Computed effective electron mass, effective hole mass and band gap, crystals that contain silicon

Below are effective electron mass, effective hole mass and band gap for 6 crystals that contain silicon. All values come from PBE calculations run in CP2K. All structures were taken from an earlier relaxation with PBEsol.

| crystal | structure | electron mass (mₑ) | hole mass (mₑ) | band gap (eV) |
|---|---|---|---|---|
| Hf2TiSiO8 | I-4m2 | 1.70 | 4.31 | 3.76 |
| Si6GeSnO16 | Immm | 0.38 | 1.39 | 3.47 |
| SiSnC2 | P3m1 | 0.36 | 0.52 | 1.35 |
| Zn2SiGeN4 | Pc | 0.26 | 1.06 | 2.73 |
| SiGeSn2O8 | Cmm2 | 0.22 | 1.64 | 1.32 |
| Si2Ge3Sn | C222 | 0.14 | 0.09 | 0.32 |

No crystal in the table exceeds the band gap of Hf2TiSiO8, 3.76 eV, and none falls below that of Si2Ge3Sn, 0.32 eV. Crystals with larger band gaps mostly have larger effective electron masses as well. Compare Zn2SiGeN4 and SiSnC2. With 2.73 eV, the band gap of Zn2SiGeN4 is larger than the 1.35 eV of SiSnC2, yet its effective electron mass, 0.26 mₑ, is smaller than 0.36 mₑ.

Calculations of this kind do not show whether all of these crystals can be made. Some exist only on paper.